Surface energy and work function of films that contain aluminium

Here we look at 16 films that contain aluminium. For each one, PBEsol calculations in Quantum ESPRESSO gave the surface energy and work function shown in the table.

```
crystal            crystal structure    film  surface energy (J/m²)  work function (eV)
AlSb(100)                       Cmcm   5.5 Å                    0.4                4.75
GaAlP2(001)                     Pmmn  21.6 Å                    0.7                4.95
NbAl12(001)                     Im-3   3.8 Å                    1.3                4.29
Al6CoCu2Ag(11-20)               P3m1   6.2 Å                    1.4                4.61
Al2NiCu(110)                  P4/mmm   4.1 Å                    1.5                4.78
TiNbAl2Ru4(10-10)               R-3m   6.2 Å                    3.0                4.30
AlPt(110)                  CsCl type   4.3 Å                    1.3                5.04
Al3Cu(110)                    P4/mmm   5.9 Å                    1.3                4.55
AlIn4N5(110)                    C2/m   9.1 Å                    1.9                4.73
Al2SbP(11-20)                    R3m   6.2 Å                    0.7                5.13
Al2Co(11-20)               CdI2 type   6.9 Å                    1.8                4.16
Li3AlGa2O6(100)                 C2/m   4.2 Å                    2.4                5.00
Al3Ru2(001)                   I4/mmm   7.1 Å                    1.5                3.40
Al4Cu(001)                      Immm   7.0 Å                    1.0                4.09
AlCu2Ag2(11-20)                  R3m   4.2 Å                    1.3                4.53
Al2Pt(111)              antifluorite  10.2 Å                    1.3                4.27
```

Knowing the work function of a crystal here tells you little about its surface energy. Compare TiNbAl2Ru4(10-10) and Al2Pt(111): the work function is almost equal (4.30 eV against 4.27 eV), while the surface energy is 3.0 J/m² against 1.3 J/m².